The table below lists the minimum optical phonon frequency and density of 15 crystals of space group P4mm, all calculated with MACE-MPA-0 in MACE 0.3.16.

```
crystal	min. optical phonon at Γ (cm⁻¹)	density (g/cm³)
K3TaNb2O9	-129.6	5.2
NaGaTeSe	-50.5	5.1
TiNbPb2O6	38.5	7.8
Cu4AsP	48.3	7.2
K2Ca2AsP	52.5	2.3
CeTi2Ge2Sb	56.2	6.5
Al3Ni2Ag3	70.9	7.2
Ba2ZrHfN4	76.9	6.7
TiWSi2Ge2	91.4	8.2
Fe3Cu5	109.3	8.4
WMoSi2Ge2	112.1	9.2
Ti2Mo2SiGe	115.5	6.8
TiCu2Mo	117.1	8.1
TiAlCoPt	126.0	9.8
AlCoCuRu	157.2	8.3
```

There is a general tendency in the table for a higher density to go along with a higher minimum optical phonon frequency. The tendency does not hold everywhere. Compared with Ba2ZrHfN4, TiNbPb2O6 has a higher density (7.8 g/cm³ against 6.7 g/cm³) but a lower minimum optical phonon frequency (38.5 cm⁻¹ against 76.9 cm⁻¹). On average, the minimum optical phonon frequency is 118.0 cm⁻¹ for the 3 crystals that contain aluminium and 53.1 cm⁻¹ for the remaining ones. Of all the crystals in the table, AlCoCuRu has the highest minimum optical phonon frequency, at 157.2 cm⁻¹, and K3TaNb2O9 has the lowest, at -129.6 cm⁻¹.

A negative entry among the phonon frequencies should not be read as a real vibration. It is the usual way of writing an imaginary frequency, which tells us that this arrangement of atoms is not stable.